Crystals of space group P-6m2: density and minimum direct gap

Using PBE+D4 in CP2K, we calculated the density and minimum direct gap of 15 crystals of space group P-6m2, and the results are listed below. The mean atomic mass is not a calculated result. It follows directly from the formula.

| crystal | mean atomic mass (u) | density (g/cm³) | minimum direct gap (eV) |
|---|---|---|---|
| AlBN2 | 16 | 2.291 | 2.3 |
| Mg3ZnO4 | 25 | 3.711 | 2.7 |
| Mg2PCl | 29 | 2.063 | 0.9 |
| GaBPN | 31 | 3.583 | 0.4 |
| Mg3ZnS4 | 33 | 2.708 | 1.6 |
| Al2SeS | 41 | 3.006 | 2.3 |
| Ga2SeS | 63 | 4.560 | 1.0 |
| GaSe | 74 | 5.085 | 0.8 |
| GaTlS2 | 85 | 5.775 | 0.2 |
| In2SeS | 85 | 5.105 | 0.4 |
| GaInSe2 | 86 | 5.304 | 0.3 |
| La2Se2S | 94 | 4.513 | 1.4 |
| GaTe | 99 | 5.519 | 0.4 |
| GaInTe2 | 110 | 5.621 | 0.2 |
| InTe | 121 | 5.675 | 0.2 |

There is a general tendency for the mean atomic mass to be higher in crystals whose density is higher. Counterexample: Mg3ZnO4, density 3.711 g/cm³, mean atomic mass 25 u, against Mg3ZnS4, density 2.708 g/cm³, mean atomic mass 33 u. The density is higher for Mg3ZnO4, the mean atomic mass lower. Mg3ZnS4 has the heavier atoms, yet it is less dense than Mg3ZnO4. Its atoms take up more room, 20.426 Å³ per atom compared with 11.314 Å³, and that fully accounts for the result, because density is mean atomic mass over volume per atom. GaTlS2 and GaTe are another exception: GaTlS2 has the higher density (5.775 g/cm³ against 5.519 g/cm³), yet its mean atomic mass is lower (85 u against 99 u). Although the atoms of GaTe are heavier than those of GaTlS2, GaTe is less dense. This comes down to volume alone: 29.682 Å³ per atom against 24.311 Å³. Density is mean atomic mass divided by volume per atom, and here the volume difference wins. Of the crystals listed, 3 contain magnesium. Their mean density is 2.827 g/cm³, while the others have a mean of 4.670 g/cm³. The highest density in the table belongs to GaTlS2 (5.775 g/cm³). The lowest density belongs to Mg2PCl (2.063 g/cm³).